Computed minimum direct gap, electron affinity and ionisation energy across films that contain arsenic

Here you will find 10 films that contain arsenic with their minimum direct gap, electron affinity and ionisation energy, each value calculated using PBEsol+D3(BJ) as implemented in SIESTA. Structures were relaxed with PBE first, and the properties were then calculated on those fixed structures with a different method.

| crystal | crystal structure | film | minimum direct gap (eV) | electron affinity (eV) | ionisation energy (eV) |
|---|---|---|---|---|---|
| GaIn2SbAs2(010) | Imm2 | 13.1 Å | 0.491 | 4.03 | 4.519 |
| Ga3Sb2As(010) | Imm2 | 6.4 Å | 0.648 | 4.56 | 4.764 |
| B2SbAs(11-20) | P3m1 | 7.1 Å | 1.126 | 4.18 | 5.000 |
| Al3Ga2Sb4As(11-20) | R3m | 4.3 Å | 1.500 | 3.58 | 5.004 |
| In5As2P3(11-20) | R3m | 8.6 Å | 1.139 | 3.89 | 5.033 |
| GaInAsP(11-20) | R3m | 8.3 Å | 1.322 | 3.79 | 5.062 |
| MgSnAs2(110) | I-42d | 8.7 Å | 1.008 | 4.29 | 5.153 |
| Al3GaAs3P(010) | Cm | 8.0 Å | 1.461 | 4.16 | 5.308 |
| AlInAs2(11-20) | R3m | 4.2 Å | 1.879 | 3.53 | 5.339 |
| AlAs(110) | zinc blende | 4.1 Å | 2.159 | 3.63 | 5.597 |

Of all entries, AlAs(110) has the largest minimum direct gap (2.159 eV) and GaIn2SbAs2(010) has the smallest minimum direct gap (0.491 eV). The ionisation energy mostly follows the minimum direct gap. Crystals whose minimum direct gap is larger generally show a higher ionisation energy. There are exceptions, Al3Ga2Sb4As(11-20) among them. Its minimum direct gap (1.500 eV) is larger than that of MgSnAs2(110) (1.008 eV), while its ionisation energy (5.004 eV) is lower than that of MgSnAs2(110) (5.153 eV). Among these crystals, 4 contain aluminium. Their mean minimum direct gap is 1.750 eV, while the rest have a mean minimum direct gap of 0.956 eV.